Table of elastic constant C44 and elastic constant C11 for crystals of space group P6_3/mmc

Using the unnamed code with PBEsol, elastic constant C44 and elastic constant C11 were computed for 16 crystals of space group P6_3/mmc, and these values make up the table below.

```
crystal    C44 (GPa)  C11 (GPa)
Rb3Mo2Cl9       4.15       24.8
CaLi2           7.44       28.3
CaCd2          27.17       85.8
Pt2Sn3         27.46      164.8
MnPtGe         27.57      248.8
Ti2RuC         36.70      380.9
Al3SiC2        41.54      215.2
TiAg3          42.25      162.5
Ti2In          50.83      196.6
SrCuN          51.26      174.1
Zr2RuSi        68.06      132.0
Zr2TlC         68.48      264.9
Hf2SN2         84.95      296.6
HfTiSi         86.74      270.8
Nb3AlC2       162.21      408.8
CrB2          250.08      611.2
```

Elastic constant C44 and elastic constant C11 tend to move together here, a higher elastic constant C44 mostly coming with a higher elastic constant C11. Zr2RuSi runs against this trend. Its elastic constant C44 is higher than that of MnPtGe (68.06 GPa against 27.57 GPa), yet its elastic constant C11 is lower (132.0 GPa against 248.8 GPa).